The 14 crystals of space group Pm in the table below were treated with PET-OMAD-S+D3(BJ) in UPET 0.3.1, and their calculated mean nearest-neighbour distance and density are listed.

| crystal | mean nearest-neighbour distance (Å) | density (g/cm³) |
|---|---|---|
| CrMoO6 | 1.66 | 3.577 |
| CrTeO6 | 1.73 | 3.961 |
| Si2GeN4 | 1.74 | 4.009 |
| Si5SnN8 | 1.75 | 3.956 |
| Al7BN8 | 1.79 | 3.329 |
| Ge5SnN8 | 1.84 | 5.526 |
| Al7InN8 | 1.89 | 3.977 |
| Al2GaInN4 | 1.92 | 5.238 |
| AlGa6InN8 | 1.93 | 6.049 |
| AlGaIn4N6 | 2.02 | 6.466 |
| AlGa2In3P6 | 2.38 | 4.372 |
| Mo4Se3S5 | 2.41 | 6.264 |
| W4Se7S | 2.48 | 9.845 |
| BiSb3Te4Se2 | 2.95 | 7.251 |

- Values of the mean nearest-neighbour distance range from 1.66 Å for CrMoO6 to 2.95 Å for BiSb3Te4Se2.
- The mean nearest-neighbour distance and the density broadly increase together across the table.
- Al7BN8 and CrTeO6 depart from this pattern: with 1.79 Å against 1.73 Å, Al7BN8 has the larger mean nearest-neighbour distance, yet its density of 3.329 g/cm³ is lower than the 3.961 g/cm³ found for CrTeO6.